Crystals that contain arsenic: calculated formation energy, bulk modulus and volume per atom

This table collects calculated formation energy, bulk modulus and volume per atom for 12 crystals that contain arsenic, obtained with PET-MAD-S 1.6 in UPET.

```
crystal             formation energy (eV/atom)  bulk modulus (GPa)  volume per atom (Å³)
In3AsP2 (Pmn2_1)                         -0.37               61.58                  26.6
In4SbAs2N (Pm)                           -0.13               61.33                  25.9
Ga3In4As7 (C2)                           -0.39               57.69                  25.9
Ga2InAs3 (I-4m2)                         -0.41               59.63                  24.6
Ga4BSb3As2 (R3m)                         -0.14               61.70                  24.2
Al6GaSbAs6 (Cm)                          -0.52               64.11                  23.8
Al8SbAs3P4 (R3m)                         -0.59               69.10                  22.5
CuAg5As2S8 (C2)                          -0.19               56.75                  21.9
Al3AsP2 (Cc)                             -0.69               75.15                  21.3
Na2Be2SbAs (P-6m2)                       -0.38               38.20                  20.9
NbAs2 (C2/m)                             -0.61              111.18                  18.4
Nb2AsP (P1)                              -0.95              162.18                  16.8
```

Where the bulk modulus is higher, the formation energy is usually lower. In4SbAs2N has a higher bulk modulus than Na2Be2SbAs (61.33 GPa against 38.20 GPa), yet its formation energy is higher: -0.13 eV/atom against -0.38 eV/atom. The bulk modulus ranges from 38.20 GPa for Na2Be2SbAs to 162.18 GPa for Nb2AsP.